# The Poisson's ratio and shear modulus of crystals of space group Cm

The table collects calculated Poisson's ratio and shear modulus for 18 crystals of space group Cm. The method was PBEsol, and the program Quantum ESPRESSO. Unlike the other columns, the mean atomic mass was not calculated but taken from the formula.

```
crystal    mean atomic mass (u)  Poisson's ratio  shear modulus (GPa)
GeSnS2                    63.86           0.2481                 29.9
MgCdTe2                   97.98           0.3574                 12.2
Cd2TeSe                  107.85           0.3621                 13.9
CsRbTeSe4                 94.55           0.2653                  9.3
Cd2TeS                    96.12           0.3650                 14.4
NbAsP                     66.27           0.2221                103.7
GaAlN2                    31.18           0.2600                112.1
In3SbAsP                  95.35           0.2945                 25.8
La2ScAlO6                 44.58           0.3225                 49.4
AlGaInN3                  42.26           0.2822                 88.2
AlB3N4                    14.43           0.2103                220.5
Al6SbAs4P                 51.19           0.2698                 38.4
AsP2N5                    25.86           0.1761                 89.7
BaSrHN                    59.99           0.2474                 23.0
Mg6SbAs3                  49.24           0.3216                 21.3
B2PN                      16.65           0.1628                198.8
CdHgS2                    94.28           0.3763                 16.3
Zn3CdO4                   46.57           0.3948                 29.8
```

The highest shear modulus in the table belongs to AlB3N4, at 220.5 GPa, and the lowest to CsRbTeSe4, at 9.3 GPa. There is a tendency for mean atomic mass and shear modulus to run in opposite directions: a higher mean atomic mass generally comes with a lower shear modulus. Compare NbAsP with Zn3CdO4. The mean atomic mass of NbAsP is 66.27 u, that of Zn3CdO4 46.57 u, and yet the shear modulus of NbAsP (103.7 GPa) is higher than that of Zn3CdO4 (29.8 GPa). Among the crystals listed, 6 contain nitrogen. Their shear modulus averages 122.0 GPa, compared with 30.4 GPa for the others.